### Band gaps across crystals that contain sulfur

We ran LDA (VWN) calculations in FLEUR on 9 crystals that contain sulfur, and the table shows the resulting band gaps. The geometries were taken from an earlier relaxation with HSE06+D3. Note on the columns: the mean atomic mass follows from the formula alone and does not depend on the calculations.

\begin{tabular}{lrrr}
\hline
crystal & structure & mean atomic mass (u) & band gap (eV) \\
\hline
SF6 & Im-3m & 21 & 6.59 \\
HgS & P3\_221 & 116 & 1.50 \\
SnS2 & P6\_3mc & 61 & 1.25 \\
AlSiPS & P3m1 & 30 & 1.07 \\
WS2 & P6\_3/mmc & 83 & 1.02 \\
AlGePS & P3m1 & 41 & 0.93 \\
MoS2 & R3m & 53 & 0.91 \\
AlSnPS & P3m1 & 52 & 0.91 \\
SnSeS & P3m1 & 77 & 0.68 \\
\hline
\end{tabular}

In this table the band gap and the mean atomic mass show no clear relation to each other.